Below you will find 6 crystals that contain aluminium. Their volume per atom and formation energy were calculated with PBE, and GPAW 26.7.0 was the program used.

```
crystal       structure  volume per atom (Å³)  formation energy (eV/atom)
AlBiSe3             R3c                  25.8                     −0.5101
Ti2AlPd2P           R3m                  17.2                     −0.6086
TaMnAlCo          F-43m                  13.2                     −0.3934
Al4CuIr            I422                  15.4                     −0.4133
AlCu2Ag            P3m1                  14.2                     −0.0753
AlCoCu     half-Heusler                  14.3                      0.2250
```

The highest formation energy belongs to AlCoCu, at 0.2250 eV/atom. At the other end sits Ti2AlPd2P, whose formation energy of −0.6086 eV/atom is the lowest in the table. One trend stands out: when the formation energy is higher, the volume per atom is in most cases smaller. Not every pair follows it. Compare AlCoCu and TaMnAlCo: the formation energy of AlCoCu is 0.2250 eV/atom, that of TaMnAlCo is −0.3934 eV/atom, but for the volume per atom we find 14.3 Å³ for AlCoCu and 13.2 Å³ for TaMnAlCo, so the volume per atom of AlCoCu is larger.